Calculated formation energy and maximum atomic spin moment, crystals of three elements

Calculated values of formation energy and maximum atomic spin moment for 7 crystals of three elements are given below. All runs used PBE in VASP.

```
crystal,formation energy (eV/atom),max. spin moment of an atom (μB)
Lu2Al3Co (P6_3/mmc),-0.499,0.00
La3Ni5Ge (Imma),-0.390,0.00
Mn2FeSi12 (P-1),-0.025,1.48
Nb2Ni12P7 (P-6),-0.618,0.00
Mn6GaSn (P-6m2),0.088,1.85
BaMn9Sn4 (I4/mcm),0.100,2.96
YFe2B (P6_222),-0.161,1.79
```

Averaged over the 3 crystals that contain manganese, the maximum atomic spin moment was 2.10 μB, against 0.45 μB for the rest. In most cases, a crystal with a larger maximum atomic spin moment also showed a higher formation energy. Against this tendency, the formation energy of YFe2B (−0.161 eV/atom) was lower than that of Mn2FeSi12 (−0.025 eV/atom), even though YFe2B had the larger maximum atomic spin moment (1.79 μB against 1.48 μB).